# Table: effective hole mass and density of crystals of space group C2/m

Below are 16 crystals of space group C2/m. For each one, the table gives effective hole mass and density. The values come from PBE calculations in VASP. These results say nothing about whether each crystal can be made. Some of them exist only on paper.

```
crystal     hole mass (mₑ)  density (g/cm³)
YSc9Ga2N12            0.35             4.78
YSc6GaN8              0.36             4.76
Lu4HfSe4O4            0.44             8.51
Sr2NbInN4             0.48             6.29
Sc2Al2InN5            0.51             5.12
Y5InN6                0.53             6.14
HfZnTl2S4             0.60             6.84
Si3CO8                1.58             3.89
Ca2SnPbO6             1.59             6.04
CsLi2AuS2             1.60             3.47
NaSc2AgO4             1.77             4.70
Ba2LaTaO6             1.80             6.97
KAu3S2                2.00             6.80
Cd2Sb2O7              2.13             5.34
WPb2O5                2.38             7.49
MgHfO3                3.02             6.37
```

MgHfO3 has the largest effective hole mass, at 3.02 mₑ. YSc9Ga2N12 has the smallest, at 0.35 mₑ. Knowing the effective hole mass of a crystal here does not help to guess its density.